Films that contain sulfur compared by ionisation energy, electron affinity and minimum direct gap

Calculations with rSCAN in VASP gave the ionisation energy, electron affinity and minimum direct gap of the 8 films that contain sulfur in this table. All crystal structures had first been relaxed with r2SCAN.

| crystal | crystal structure | film | ionisation energy (eV) | electron affinity (eV) | minimum direct gap (eV) |
|---|---|---|---|---|---|
| SrAgSF(100) | P4/nmm | 8.1 Å | 4.033 | 2.8 | 1.2 |
| SrSnS2(010) | P2_1/c | 17.5 Å | 4.090 | 2.3 | 1.9 |
| LaSO(110) | Cmce | 13.4 Å | 3.768 | 1.7 | 2.1 |
| NaYS2(11-20) | R-3m | 9.8 Å | 4.976 | 2.8 | 2.2 |
| Ba2S3(110) | I4_1md | 8.3 Å | 4.649 | 2.2 | 2.4 |
| NaBiS2(11-20) | R-3m | 4.1 Å | 5.127 | 2.5 | 2.8 |
| Mg3Se2S(11-20) | P3m1 | 6.2 Å | 6.196 | 3.0 | 3.2 |
| Zn2BeS3(11-20) | P3m1 | 7.3 Å | 6.542 | 3.0 | 3.5 |

As a tendency, the minimum direct gap is larger where the ionisation energy is higher. An exception: SrAgSF(100) has a higher ionisation energy than LaSO(110) (4.033 eV against 3.768 eV), and still its minimum direct gap of 1.2 eV is smaller than that of LaSO(110), 2.1 eV. The minimum direct gap ranges from 1.2 eV for SrAgSF(100) to 3.5 eV for Zn2BeS3(11-20).